Computed elastic constant C11 and band gap for crystals that contain fluorine

Calculations with r2SCAN, carried out in the unnamed plane-wave code, provide the elastic constant C11 and band gap of the 7 crystals that contain fluorine listed in the table below.

```
crystal          C11 (GPa)  band gap (eV)
CaClF (P4/nmm)       110.8            6.3
CsF (rock salt)       50.9            6.1
BaClF (P4/nmm)        77.0            6.0
BaMnF6 (Fm-3m)       113.8            3.6
SrNiF6 (R-3m)         94.8            2.1
HfSF2 (P4/mmm)       255.6            1.9
HgF2 (fluorite)      158.8            1.5
```

Crystals with a higher elastic constant C11 tend to have a smaller band gap, although the relation is not strict. Compared with BaClF, CaClF has the higher elastic constant C11 (110.8 GPa against 77.0 GPa) and nevertheless the larger band gap (6.3 eV against 6.0 eV), contrary to the tendency. Of the crystals in the table, CaClF has the largest band gap (6.3 eV) and HgF2 the smallest (1.5 eV).